Here we collect the density and mean nearest-neighbour distance of 7 crystals that contain tin. The values come from calculations with PET-OMat-S, run in UPET. The column for mean atomic mass does not come from the calculations. It is taken from the formula.

| crystal | structure | density (g/cm³) | mean atomic mass (u) | mean nearest-neighbour distance (Å) |
|---|---|---|---|---|
| CuAuSnBi | Pmm2 | 10.639 | 147.05 | 2.7095 |
| Ba2TiSnO6 | Pmm2 | 6.331 | 53.72 | 2.1557 |
| Si6GeSn | P1 | 3.327 | 44.98 | 2.4011 |
| GeSnC | P3m1 | 5.888 | 67.78 | 2.1630 |
| V3Sn | P6_3/mmc | 7.189 | 67.88 | 2.5916 |
| Ga2Co3Sn2 | Immm | 8.517 | 79.09 | 2.5113 |
| CuSnF6 | R-3 | 4.390 | 37.03 | 2.0133 |

The mean nearest-neighbour distance is largest for CuAuSnBi, at 2.7095 Å. It is smallest for CuSnF6, at 2.0133 Å. In most cases, a larger mean nearest-neighbour distance comes with a higher mean atomic mass. Si6GeSn and Ba2TiSnO6 go against this trend. Si6GeSn has the larger mean nearest-neighbour distance of the two, 2.4011 Å against 2.1557 Å. Yet its mean atomic mass is lower: 44.98 u against 53.72 u.